Here we compare 7 films that contain lanthanum by their surface energy, work function, maximum atomic spin moment and density of states near the Fermi level. Every value comes from a PBE calculation in Quantum ESPRESSO.

| crystal | crystal structure | film | surface energy (J/m²) | work function (eV) | max. spin moment of an atom (μB) | DOS within 0.2 eV of the Fermi level (states/eV per atom) |
|---|---|---|---|---|---|---|
| LiLaVO4(100) | P4/nmm | 5.7 Å | 0.808 | 2.69 | 0.63 | 0.21 |
| NaLaNi2O4(010) | Amm2 | 3.6 Å | 0.543 | 2.56 | 0.17 | 0.32 |
| LaCoSi(100) | P4/nmm | 8.1 Å | 1.121 | 3.00 | 0.00 | 0.59 |
| LaMnSi(100) | P4/nmm | 8.0 Å | 1.171 | 2.92 | 2.21 | 1.01 |
| LaCo2As2(101) | I4/mmm | 3.8 Å | 0.976 | 4.47 | 0.51 | 0.95 |
| LaMnFeGe2(100) | I-4m2 | 8.2 Å | 1.363 | 3.91 | 2.75 | 0.77 |
| LaMnSi2(001) | Cmcm | 8.1 Å | 1.337 | 3.61 | 2.82 | 0.65 |

Between LaCoSi(100), at 0.00 μB, and LaMnSi2(001), at 2.82 μB, lie the maximum atomic spin moments of all the other crystals. Where the maximum atomic spin moment is larger, the surface energy tends to be higher too.

The trend does not hold for LiLaVO4(100) and LaCoSi(100). The maximum atomic spin moment of LiLaVO4(100) (0.63 μB) exceeds that of LaCoSi(100) (0.00 μB), while the surface energy of LiLaVO4(100) (0.808 J/m²) is lower than the 1.121 J/m² of LaCoSi(100). On average, the maximum atomic spin moment comes to 2.59 μB for the 3 crystals that contain manganese and to 0.33 μB for the rest.